Computed elastic constant C13 and elastic constant C12 of crystals that contain nitrogen

What you see in the table are the elastic constant C13 and elastic constant C12 of 14 crystals that contain nitrogen, calculated with PET-MAD-S 1.6 using UPET.

| crystal | C13 (GPa) | C12 (GPa) |
|---|---|---|
| Li4NF (I4_1/a) | 22.1 | 43 |
| Ba2AuN (R3m) | 29.4 | 44 |
| TiTlCuN2 (P-4m2) | 36.7 | 94 |
| ZrHfCN (P-6m2) | 85.5 | 114 |
| TiBN2Cl (I-4m2) | 91.5 | 158 |
| VAlN (P4/nmm) | 100.0 | 164 |
| ScAlN2 (P3m1) | 131.8 | 116 |
| YAlN2 (P-4m2) | 135.3 | 80 |
| TaNbCN (P321) | 136.7 | 217 |
| ZrHf4CN4 (R3m) | 148.0 | 114 |
| Zn2GaPN4 (I-4) | 149.0 | 135 |
| HfGe5N8 (I-4) | 153.3 | 191 |
| Ta2VN3 (R32) | 166.3 | 211 |
| ZrNb4C2N3 (R3m) | 202.7 | 181 |

Roughly speaking, the crystals that have the higher elastic constant C12 are also the ones with the higher elastic constant C13, though there are exceptions. One pair that breaks the pattern is VAlN and ZrHf4CN4. The elastic constant C12 of VAlN is 164 GPa and that of ZrHf4CN4 is 114 GPa, yet the elastic constant C13 of VAlN, 100.0 GPa, is lower than the 148.0 GPa of ZrHf4CN4.

The same thing happens with TiBN2Cl and YAlN2. TiBN2Cl has a higher elastic constant C12 than YAlN2 (158 GPa versus 80 GPa), and still its elastic constant C13 is lower, 91.5 GPa compared with 135.3 GPa. The elastic constant C12 spans from 43 GPa for Li4NF up to 217 GPa for TaNbCN.